**Silicon-doped crystals that contain phosphorus, substitution energy and change in volume per atom**

The substitution energy and change in volume per atom in this table come from SevenNet-0 calculations in SevenNet and cover 17 silicon-doped crystals that contain phosphorus.

| crystal | crystal structure | defect | substitution energy (eV) | change in volume (%) |
|---|---|---|---|---|
| CsPH2O4 | P2_1/m | Si-doped, cell of 32 atoms | 0.3 | 2.853 |
| BPO4 | I-4 | Si-doped, cell of 30 atoms | 0.4 | 2.845 |
| In3As2P | P3m1 | Si-doped, cell of 24 atoms | 0.9 | 0.971 |
| CaCuP | P6_3/mmc | Si-doped, cell of 24 atoms | 1.5 | 0.926 |
| Al3In5Sb6P2 | Pm | Si-doped, cell of 32 atoms | 1.1 | 0.727 |
| Ca3Zn2Cu2P4 | P-3m1 | Si-doped, cell of 33 atoms | 1.6 | 0.724 |
| Al4SbAs2P | P-42m | Si-doped, cell of 64 atoms | 1.5 | 0.400 |
| NbPO5 | P4/nmm | Si-doped, cell of 28 atoms | 0.1 | 0.368 |
| NbP | I4_1md | Si-doped, cell of 36 atoms | 1.0 | 0.363 |
| InP | rock salt | Si-doped, cell of 32 atoms | 0.9 | 0.312 |
| Nb4AsP3 | Pmm2 | Si-doped, cell of 32 atoms | 0.3 | −0.273 |
| Al3Ga4As5P2 | R3m | Si-doped, cell of 42 atoms | 0.6 | −0.336 |
| AlGa4In3P8 | Pm | Si-doped, cell of 32 atoms | 0.6 | −0.487 |
| Al4Ga4As5P3 | Pm | Si-doped, cell of 32 atoms | 0.7 | −0.528 |
| Ga2InP3 | P3m1 | Si-doped, cell of 24 atoms | 0.6 | −0.570 |
| Al2GaP3 | P3m1 | Si-doped, cell of 24 atoms | 1.1 | −1.086 |
| AlInP2 | R3m | Si-doped, cell of 28 atoms | −0.2 | −2.704 |

Of all entries, Si-doped Ca3Zn2Cu2P4 has the highest substitution energy, at 1.6 eV, and Si-doped AlInP2 has the lowest, at −0.2 eV. Between substitution energy and change in volume per atom there is no clear pattern in this table. For the crystals that contain oxygen, 3 in all, the substitution energy averages 0.3 eV. For the remaining ones it averages 0.9 eV. I treat the defects as neutral, with energies given for atoms exchanged with the pure elements.